This section treats 16 crystals of space group I4/mmm that contain germanium. The table gives their transverse speed of sound and elastic constant C44, each computed with PBEsol in VASP 6.6.1.

```
crystal	transverse speed of sound (km/s)	C44 (GPa)
CaPd2Ge2	2.03	34.45
SrPd2Ge2	2.11	40.45
LuNi2Ge2	2.22	52.76
LaPd2Ge2	2.23	50.05
SrAg2Ge2	2.27	42.08
SrNi2Ge2	2.46	42.33
ScNi2Ge2	2.49	53.15
SrCu2Ge2	2.61	44.15
CaRu2Ge2	2.68	49.65
Ge3Te2Se	2.68	27.72
YRu2Ge2	2.72	57.09
SrRh2Ge2	2.82	64.24
CaRh2Ge2	2.90	56.39
CaCo2Ge2	3.23	70.64
NbGe2	3.89	157.82
MoGe2	3.97	153.23
```

- The transverse speed of sound spans a range from 2.03 km/s for CaPd2Ge2 to 3.97 km/s for MoGe2.
- The table shows a general tendency for the elastic constant C44 to rise as the transverse speed of sound rises.
- One exception concerns Ge3Te2Se and LuNi2Ge2: Ge3Te2Se has the higher transverse speed of sound, 2.68 km/s compared with 2.22 km/s, but its elastic constant C44, 27.72 GPa, is lower than the 52.76 GPa of LuNi2Ge2.
- Averaged over the 3 crystals that contain palladium, the transverse speed of sound is 2.12 km/s. For the rest of the table it is 2.84 km/s.